### A comparison of work function and density of states near the Fermi level across films with (110) faces

Using r2SCAN in the unnamed plane-wave code, I worked out the work function and density of states near the Fermi level for 12 films with (110) faces, and these calculated values make up the table below. Before these calculations, the structures were relaxed using a different method, PBE.

| crystal | crystal structure | film | work function (eV) | DOS within 0.2 eV of the Fermi level (states/eV per atom) |
|---|---|---|---|---|
| IrWO5(110) | Amm2 | 4.1 Å | 6.62 | 0.3 |
| Fe3Si(110) | Fm-3m | 9.9 Å | 4.75 | 0.7 |
| Si2GeSn(110) | P4/mmm | 10.9 Å | 4.56 | 0.4 |
| WB(110) | I4_1/amd | 5.6 Å | 4.72 | 0.4 |
| FeCo3B2(110) | Fmm2 | 7.3 Å | 4.48 | 0.5 |
| Co(110) | fcc | 7.5 Å | 4.54 | 0.9 |
| ZnPb(110) | CsCl type | 12.9 Å | 3.88 | 0.5 |
| LaMg(110) | CsCl type | 16.8 Å | 3.22 | 1.0 |
| Fe5Ni4Pt(110) | Pmmm | 4.2 Å | 4.75 | 0.9 |
| NiRu3(110) | Cmc2_1 | 13.5 Å | 4.76 | 1.3 |
| Mn4Al6Co5Ni5(110) | – | 10 Å, Mn at the surface | 4.68 | 0.5 |
| AlCu3(110) | Fm-3m | 8.3 Å | 4.71 | 0.3 |

Of the crystals in the table, IrWO5(110) has the largest work function (6.62 eV) and LaMg(110) has the smallest work function (3.22 eV). For these crystals, the density of states near the Fermi level and the work function seem to vary independently of each other.